For 11 crystals of space group Cm, the transverse speed of sound and mean nearest-neighbour distance were calculated with SevenNet-l3i5 using SevenNet and are given below.

| crystal | transverse speed of sound (km/s) | mean nearest-neighbour distance (Å) |
|---|---|---|
| ScAl2GaO6 | 3.157 | 1.8922 |
| Lu2AlGaO6 | 2.765 | 1.9361 |
| LaTi2SbO6 | 2.857 | 2.0333 |
| ScInO3 | 2.718 | 2.0822 |
| ZrSnPb2O6 | 2.622 | 2.1342 |
| Cu2GeSe3 | 1.678 | 2.3971 |
| Fe3Co3Ni4Pd2 | 2.778 | 2.4510 |
| Si7Ge3Pb2 | 2.027 | 2.4865 |
| CoNiPd2 | 2.397 | 2.5424 |
| Ni2Pt7Ir | 1.878 | 2.6692 |
| MgZnHg3Te5 | 1.450 | 2.7836 |

The mean nearest-neighbour distance and the transverse speed of sound tend to run in opposite directions: a larger mean nearest-neighbour distance usually comes with a lower transverse speed of sound. The tendency fails for CoNiPd2 and Cu2GeSe3. Although CoNiPd2 has the larger mean nearest-neighbour distance, 2.5424 Å against 2.3971 Å, its transverse speed of sound of 2.397 km/s is higher than the 1.678 km/s of Cu2GeSe3.